# Density of states near the Fermi level and density calculated for crystals that contain antimony

We calculated the density of states near the Fermi level and density of 10 crystals that contain antimony with r2SCAN in the unnamed code. The results are collected in the table.

\begin{tabular}{lrrr}
\hline
crystal & structure & DOS within 0.2 eV of the Fermi level (states/eV per atom) & density (g/cm³) \\
\hline
ScSb & rock salt & 0.1 & 5.44 \\
SrSbO3 & cubic perovskite & 0.1 & 5.87 \\
GaAlSb2 & C2/m & 0.3 & 6.07 \\
AlSb & NiAs type & 0.3 & 5.29 \\
InAu3Sb2 & I4/mmm & 0.4 & 11.36 \\
InBSbN & R3m & 0.1 & 6.26 \\
GaInSb2 & R-3m & 0.6 & 6.86 \\
Ag3Sb & P-3m1 & 0.3 & 9.28 \\
Al4Sb2PN & R3m & 0.1 & 3.74 \\
Ga2SbP & R3m & 0.0 & 4.97 \\
\hline
\end{tabular}

The highest density belongs to InAu3Sb2 (11.36 g/cm³). The lowest belongs to Al4Sb2PN (3.74 g/cm³). As a tendency, the density is higher for the crystals with a higher density of states near the Fermi level. AlSb does not follow this tendency: its density of states near the Fermi level is higher than that of InBSbN (0.3 states/eV per atom compared with 0.1 states/eV per atom), yet its density is lower (5.29 g/cm³ compared with 6.26 g/cm³). The 3 crystals that contain indium have a mean density of 8.16 g/cm³. For the others, the mean is 5.81 g/cm³.